## Exercise: minimum direct gaps for crystals that contain phosphorus

This exercise uses 6 crystals that contain phosphorus. Their minimum direct gaps come from calculations with PBE+rVV10L in VASP 6.6.1. The atomic positions and cells had already been relaxed with PBE. Note the mean atomic mass column. It is taken from the formula, not from the calculations.

| crystal | mean atomic mass (u) | minimum direct gap (eV) |
|---|---|---|
| Mn2PCl (P-6m2) | 44.1 | 0.543 |
| AlInAsP (P3m1) | 61.9 | 0.625 |
| Ga2AsP (C2) | 61.3 | 0.803 |
| Ga5InP6 (Cm) | 54.1 | 1.078 |
| Al2AsP (C2) | 40.0 | 1.435 |
| AlP (wurtzite) | 29.0 | 2.317 |

There is a trend. A larger minimum direct gap tends to go with a lower mean atomic mass. The trend fails for Ga2AsP and Mn2PCl. Their minimum direct gap values are 0.803 eV and 0.543 eV. Their mean atomic mass values are 61.3 u and 44.1 u. The mean atomic mass of Ga2AsP is higher, although its minimum direct gap is larger. 3 crystals in the table contain aluminium. Their mean minimum direct gap is 1.459 eV. The other crystals have a mean minimum direct gap of 0.808 eV.